**Crystals of space group Ccce and their calculated lattice parameter c and volume per atom**

For 14 crystals of space group Ccce, the lattice parameter c and volume per atom given below were obtained from r2SCAN calculations performed in the unnamed plane-wave code.

```
crystal	c (Å)	volume per atom (Å³)
Sr3Ir2O7	5.5038	13.2
Bi2SeO6	5.7462	13.9
CuSi4	5.4257	14.5
PdSi4	5.5172	15.3
AuSi4	5.6392	16.3
Ga4Au	5.6846	18.4
Ga4Ag	5.5595	18.5
AuGe4	5.8967	19.1
PtSn4	6.4580	23.9
CuSn4	6.3172	24.0
PdSn4	6.4436	24.2
AuSn4	6.5334	25.5
AuPb4	6.8360	29.1
AuBi4	6.8159	30.1
```

For the majority of entries, a larger volume per atom is accompanied by a larger lattice parameter c. Ga4Ag and Bi2SeO6 run counter to this trend. The volume per atom is 18.5 Å³ for Ga4Ag and 13.9 Å³ for Bi2SeO6, whereas the lattice parameter c is 5.5595 Å and 5.7462 Å, so that the lattice parameter c of Ga4Ag is smaller despite its larger volume per atom. AuBi4 has the largest volume per atom in the table (30.1 Å³), and Sr3Ir2O7 the smallest volume per atom (13.2 Å³).